Crystals that contain nitrogen: mean nearest-neighbour distance and density of states near the Fermi level

The mean nearest-neighbour distance and density of states near the Fermi level of 10 crystals that contain nitrogen follow. They were calculated with VASP, using PBEsol.

| crystal | structure | mean nearest-neighbour distance (Å) | DOS within 0.2 eV of the Fermi level (states/eV per atom) |
|---|---|---|---|
| Ga4Sb2PN | R3m | 2.32 | 0.18 |
| Zr2CrN | P6_3/mmc | 2.40 | 0.61 |
| Al3BAs2N2 | Pmm2 | 1.94 | 0.20 |
| Sc2InBN4 | P4/mmm | 1.84 | 0.11 |
| Ga2InSbN2 | Imm2 | 2.15 | 0.17 |
| TaNb2N3 | Amm2 | 2.21 | 0.09 |
| AlRuN2 | R-3m | 2.04 | 0.61 |
| Hf4MoN5 | R-3m | 2.22 | 0.39 |
| WMoN2 | P6_3/mmc | 2.16 | 0.36 |
| Fe4N | P-43m | 1.76 | 1.20 |

No consistent relation between the density of states near the Fermi level and the mean nearest-neighbour distance appears in this set. Fe4N has the highest density of states near the Fermi level in the table, 1.20 states/eV per atom. TaNb2N3 has the lowest density of states near the Fermi level, 0.09 states/eV per atom.